We calculate net spin moment per atom, surface energy and density of states near the Fermi level for 6 films that contain aluminium with PBE, running GPAW 26.7.0, and list the results below.

| crystal | crystal structure | film | net moment per atom (μB) | surface energy (J/m²) | DOS within 0.2 eV of the Fermi level (states/eV per atom) |
|---|---|---|---|---|---|
| Mn3Zn2Al(110) | P4/mmm | 7.8 Å | 1.500 | 1.7 | 0.90 |
| VAlBi(0001) | P3_112 | 7.2 Å | 0.672 | 0.7 | 0.83 |
| Al2CoRh(110) | P4/mmm | 8.3 Å | 0.087 | 1.9 | 0.50 |
| Al2CoPt(110) | P4/mmm | 6.4 Å | 0.064 | 1.4 | 0.48 |
| TiAlCo2(110) | P4/mmm | 6.2 Å | 0.000 | 1.9 | 0.64 |
| AlCoNi(110) | half-Heusler | 7.8 Å | 0.481 | 1.4 | 1.29 |

The density of states near the Fermi level is highest for AlCoNi(110) (1.29 states/eV per atom) and lowest for Al2CoPt(110) (0.48 states/eV per atom). The table shows the net spin moment per atom mostly following the density of states near the Fermi level: higher density of states near the Fermi level, larger net spin moment per atom. TiAlCo2(110) and Al2CoRh(110) do not fit the tendency. With the higher density of states near the Fermi level (0.64 states/eV per atom against 0.50 states/eV per atom), TiAlCo2(110) still has the smaller net spin moment per atom (0.000 μB against 0.087 μB).